Calculated values of static permittivity, effective electron mass and refractive index for 18 crystals of space group P-3m1 follow. All runs used PBEsol in VASP.

\begin{tabular}{lrrr}
\hline
crystal & static relative permittivity & electron mass (mₑ) & long-wavelength refractive index \\
\hline
Mg2SiO4 & 7.68 & 0.403 & 1.690 \\
Mg3ZnSi2O8 & 9.47 & 0.385 & 1.759 \\
Cs3Br2Cl & 8.60 & 0.308 & 1.763 \\
K2Al2Sb2O7 & 8.27 & 0.683 & 1.791 \\
Cs2RbI3 & 8.18 & 0.276 & 1.857 \\
Mg2SnO4 & 13.57 & 0.311 & 1.934 \\
YAl2InO6 & 12.30 & 0.400 & 1.985 \\
ScAl2GaO6 & 14.65 & 0.426 & 1.992 \\
KTlI2 & 9.76 & 0.347 & 2.039 \\
Ca2ZnO3 & 21.78 & 0.374 & 2.075 \\
Ag2PtF6 & 11.79 & 1.156 & 2.100 \\
Sr3SO2 & 18.50 & 0.457 & 2.112 \\
Li2CuBr3 & 21.81 & 0.295 & 2.137 \\
Sr3SeO2 & 19.92 & 0.444 & 2.203 \\
Sc2O3 & 25.90 & 0.917 & 2.279 \\
SrCa2Se3 & 11.87 & 0.371 & 2.390 \\
Ca3P2 & 16.76 & 0.590 & 2.804 \\
CaMg2Sb2 & 16.86 & 0.293 & 3.277 \\
\hline
\end{tabular}

The highest static permittivity belongs to Sc2O3, the lowest to Mg2SiO4. Crystals with a higher refractive index mostly have a higher static permittivity.

SrCa2Se3 runs against this: its refractive index is higher than that of Ca2ZnO3 (2.390 against 2.075), but its static permittivity is lower (11.87 against 21.78). Likewise, Ca3P2 has a higher refractive index than Li2CuBr3 (2.804 against 2.137), while its static permittivity is lower: 16.76 against 21.81. Ag2PtF6 (2.100) and Li2CuBr3 (2.137) nearly match in refractive index. In static permittivity they differ clearly, 11.79 against 21.81.